Here are the calculated elastic constant C13 and mean nearest-neighbour distance for 8 crystals of space group P-3m1, obtained with PET-OMat-S in UPET.

```
crystal,C13 (GPa),mean nearest-neighbour distance (Å)
VCr2N3,227,2.0468
MnNiP2,53,2.3217
TiAl2Ru3,135,2.6100
Co2CuAuSn2,84,2.6178
TaRu9W2,148,2.7137
CuAuPd2Sn2,78,2.7527
Bi2SbS3,47,2.9329
CdPb2Te3,32,3.1795
```

CdPb2Te3 has the largest mean nearest-neighbour distance in the table (3.1795 Å). The smallest mean nearest-neighbour distance belongs to VCr2N3 (2.0468 Å). In most cases, the crystal with the larger mean nearest-neighbour distance has the lower elastic constant C13. Compare TaRu9W2 with MnNiP2: mean nearest-neighbour distance 2.7137 Å against 2.3217 Å, elastic constant C13 148 GPa against 53 GPa. The mean nearest-neighbour distance of TaRu9W2 is larger, and still its elastic constant C13 is higher.